## Band gaps of crystals of space group Cm that contain selenium

The values in the following table are the band gaps of 14 crystals of space group Cm that contain selenium. I obtained them from HSE06@PBE calculations carried out in GPAW 26.7.0. The structures used here had been relaxed beforehand with r2SCAN+D3(BJ), not with the method of the calculations themselves. The column of mean atomic mass needs no calculation, since the formula fixes it.

\begin{tabular}{lrr}
\hline
crystal & mean atomic mass (u) & band gap (eV) \\
\hline
W2TeSe2S & 114.2 & 1.25 \\
Sb4Te3Se3 & 110.7 & 0.22 \\
WMoSe4 & 99.3 & 1.36 \\
W5Se4S6 & 95.2 & 1.51 \\
GaIn5Se6 & 93.1 & 1.05 \\
In6Se5S & 93.0 & 1.09 \\
In2SeS & 85.2 & 1.83 \\
WMoSe2S2 & 83.6 & 1.33 \\
Sn3Se4S2 & 81.8 & 1.39 \\
Ga6Se5S & 70.4 & 1.83 \\
Ga2In2SeS3 & 68.0 & 1.74 \\
AlGa4InSe3S3 & 62.8 & 1.92 \\
Mo4SeS7 & 57.3 & 1.36 \\
Al6Se5S & 49.1 & 1.93 \\
\hline
\end{tabular}

The band gap ranges from 0.22 eV for Sb4Te3Se3 to 1.93 eV for Al6Se5S. On the whole, the band gap is smaller where the mean atomic mass is higher. Compare In2SeS and Mo4SeS7. Although the mean atomic mass of In2SeS (85.2 u) is higher than that of Mo4SeS7 (57.3 u), the band gap of In2SeS (1.83 eV) is larger than that of Mo4SeS7 (1.36 eV). I compared the 11 crystals that contain sulfur with the remainder. Their mean band gap is 1.56 eV, that of the others 0.88 eV.

Calculations of this kind do not show whether all of these crystals can be made, and some of them exist only on paper.